For 11 films that contain copper, the table gives the band gap, ionisation energy and electron affinity as calculated with HSE06 in VASP. All crystal structures were relaxed beforehand with PBE.

| crystal | crystal structure | film | band gap (eV) | ionisation energy (eV) | electron affinity (eV) |
|---|---|---|---|---|---|
| Cu2HgI4(101) | I-42m | 5.6 Å | 2.35 | 6.25 | 3.9 |
| CuAgCl2(11-20) | P3m1 | 3.9 Å | 2.98 | 6.24 | 3.3 |
| Cu3I2Br(100) | Imm2 | 8.5 Å | 2.95 | 5.79 | 2.8 |
| CrCuS2(11-20) | R3m | 7.0 Å | 0.89 | 5.75 | 4.9 |
| Cu2O(111) | Pn-3m | 10.0 Å | 1.85 | 5.73 | 3.9 |
| AlGaCu2O4(11-20) | P-3m1 | 7.4 Å | 2.29 | 5.65 | 3.4 |
| InCuSe2(100) | Pmn2_1 | 8.3 Å | 1.23 | 5.60 | 4.4 |
| InCuSeS(11-20) | R3m | 8.0 Å | 1.22 | 5.45 | 4.2 |
| LaInCu2O4(010) | C2/m | 9.1 Å | 2.47 | 4.80 | 2.3 |
| LaCuO2(11-20) | R-3m | 7.7 Å | 3.42 | 4.76 | 1.3 |
| LaCuSO(11-20) | P-6m2 | 8.0 Å | 2.80 | 4.22 | 1.4 |

The band gap ranges from 0.89 eV for CrCuS2(11-20) to 3.42 eV for LaCuO2(11-20). A larger electron affinity mostly goes with a smaller band gap. Compared with LaInCu2O4(010), CuAgCl2(11-20) has the larger electron affinity (3.3 eV against 2.3 eV), yet its band gap is larger, at 2.98 eV against 2.47 eV. The 3 crystals that contain lanthanum have a mean band gap of 2.90 eV, the others one of 1.97 eV.